Calculated density of states near the Fermi level and volume per atom for crystals of space group P4/mmm

We calculate the density of states near the Fermi level and volume per atom of 12 crystals of space group P4/mmm with AM05, running SIESTA 5.4.2, and collect the results in this table. We derive the mean atomic mass from the chemical formula, not from the calculations.

| crystal | DOS within 0.2 eV of the Fermi level (states/eV per atom) | mean atomic mass (u) | volume per atom (Å³) |
|---|---|---|---|
| La6MgInC2 | 1.101 | 99.66 | 28.40 |
| La6InCdC2 | 1.015 | 108.47 | 27.90 |
| Al4Ni3Ru | 0.372 | 48.13 | 12.13 |
| LaTiSO2 | 0.367 | 50.17 | 14.78 |
| LiInSe | 0.355 | 66.91 | 25.53 |
| LiInS | 0.329 | 51.27 | 22.02 |
| Al2Cu | 0.296 | 39.17 | 15.90 |
| ScP2S4I | 0.282 | 45.26 | 24.14 |
| BaAl2SnO6 | 0.248 | 40.60 | 10.81 |
| CdCuO2 | 0.207 | 51.99 | 11.32 |
| GaNi5P | 0.191 | 56.31 | 11.20 |
| LiInO | 0.155 | 45.92 | 13.51 |

As a rule, though not without exceptions, the density of states near the Fermi level is higher where the volume per atom is larger. ScP2S4I breaks the pattern relative to Al4Ni3Ru. Its volume per atom is larger (24.14 Å³ against 12.13 Å³), while its density of states near the Fermi level is lower (0.282 states/eV per atom against 0.372 states/eV per atom). The density of states near the Fermi level rises steadily as one element moves down its group: LiInO 0.155 states/eV per atom, LiInS 0.329 states/eV per atom, LiInSe 0.355 states/eV per atom. Whether all of these crystals can be made lies outside what these calculations show. Some are known only on paper.